This table holds calculated values for 9 films with (001) faces. It gives their ionisation energy, electron affinity and band gap. optB88-vdW in SIESTA was used. The structures come from an earlier relaxation with PBEsol.

| crystal | crystal structure | film | ionisation energy (eV) | electron affinity (eV) | band gap (eV) |
|---|---|---|---|---|---|
| Hf3TiO8(001) | Immm | 10.1 Å | 6.96 | 5.4 | 1.5 |
| TiMoN2O2(001) | C2/m | 12.6 Å | 6.49 | 5.2 | 1.3 |
| TiO2(001) | Pnma | 13.5 Å | 6.61 | 4.0 | 2.7 |
| ZrGeO4(001) | I4_1/a | 5.3 Å | 7.50 | 3.9 | 3.6 |
| Ge(001) | diamond | 9.9 Å, H-capped | 4.88 | 3.8 | 1.0 |
| Ta3N5(001) | Cmcm | 10.2 Å | 4.81 | 3.7 | 1.1 |
| LaNbO4(001) | I4_1/a | 5.8 Å | 6.74 | 2.6 | 4.1 |
| Ba2PbO4(001) | I4/mmm | 19.9 Å | 3.67 | 2.4 | 1.3 |
| Y2O3(001) | P-42_1c | 5.9 Å | 4.14 | 1.4 | 2.7 |

Crystals with a higher ionisation energy mostly have a larger electron affinity. ZrGeO4(001) is an exception. Its ionisation energy is higher than that of TiMoN2O2(001) (7.50 eV against 6.49 eV). But its electron affinity is smaller: 3.9 eV against 5.2 eV. Split the table into the 3 crystals that contain titanium and the rest. The mean electron affinity is 4.9 eV for the first group and 3.0 eV for the second. The electron affinity is largest for Hf3TiO8(001) (5.4 eV) and smallest for Y2O3(001) (1.4 eV).